Band gap, electron affinity and ionisation energy for a set of single layers

The table below lists the band gap, electron affinity and ionisation energy of 10 single layers, as calculated with TPSS in VASP 6.6.1. Before the values were computed, the structures were relaxed with PBE.

| crystal | band gap (eV) | electron affinity (eV) | ionisation energy (eV) |
|---|---|---|---|
| CaMgCl4 | 5.80 | 2.5 | 8.30 |
| GeO | 3.17 | 2.5 | 5.71 |
| SnO | 2.46 | 2.7 | 5.15 |
| Ga2SeS | 2.17 | 3.9 | 6.06 |
| GaSe | 1.97 | 3.9 | 5.88 |
| Bi4Se3S3 | 1.35 | 4.5 | 5.84 |
| HfSeS | 0.74 | 5.2 | 5.89 |
| HfSe2 | 0.69 | 5.0 | 5.66 |
| AlInCdSe4 | 0.63 | 4.4 | 5.04 |
| InSbTe2Se | 0.18 | 4.9 | 5.07 |

As a rule, though not without exceptions, the electron affinity is smaller for those crystals whose band gap is larger. If HfSeS is compared with AlInCdSe4, the tendency is seen to be reversed. The band gap of HfSeS (0.74 eV) is larger than that of AlInCdSe4 (0.63 eV), whereas its electron affinity (5.2 eV) is larger than that of AlInCdSe4 (4.4 eV). The largest band gap in the table is found for CaMgCl4, at 5.80 eV, and the smallest band gap for InSbTe2Se, at 0.18 eV. For the 7 crystals that contain selenium, the band gap averages 1.10 eV. The remaining crystals average 3.81 eV.